### Crystals of four elements: minimum direct gap and density

To get a feel for how such data can be read, we start from a table of 14 crystals of four elements. Their minimum direct gap and density were calculated with LDA in CP2K 2026.2. The values of mean atomic mass are not outcomes of the calculations but follow from the formula of each crystal.

```
crystal	structure	mean atomic mass (u)	minimum direct gap (eV)	density (g/cm³)
CaMgHN	I4_1md	20	1.5	2.5
Al2B3PN4	Cm	17	1.1	2.7
MgZnHgS3	P3m1	64	0.7	4.9
Al2GaInSb4	Pmm2	91	0.6	5.1
Ga3In2As3P2	Imm2	73	0.2	5.2
AlInBN3	P3m1	32	1.2	5.2
AlIn3Sb3P	R3m	96	0.3	5.3
KLaTi2O6	P4/mmm	37	2.0	5.3
Cs2CdSe2O6	R-3m	57	3.8	5.4
Sc2AlInN4	R-3m	36	2.0	5.6
Zn4HgSe2S3	R3m	72	0.2	5.7
Zn3HgSeS3	P3m1	71	0.7	5.7
Zn3Hg2SeS4	Imm2	80	0.4	6.2
Pb6Te2Se3S	Pm	147	0.2	8.7
```

Among the crystals listed, 5 contain sulfur. Their minimum direct gap averages 0.4 eV, compared with 1.4 eV for the others. The mean atomic mass and the minimum direct gap generally move in opposite directions here: where the mean atomic mass is higher, the minimum direct gap is usually smaller. An exception can be found in Cs2CdSe2O6 and Al2B3PN4. With 57 u, Cs2CdSe2O6 has a higher mean atomic mass than Al2B3PN4 with 17 u, yet its minimum direct gap (3.8 eV) is larger than the minimum direct gap of Al2B3PN4 (1.1 eV).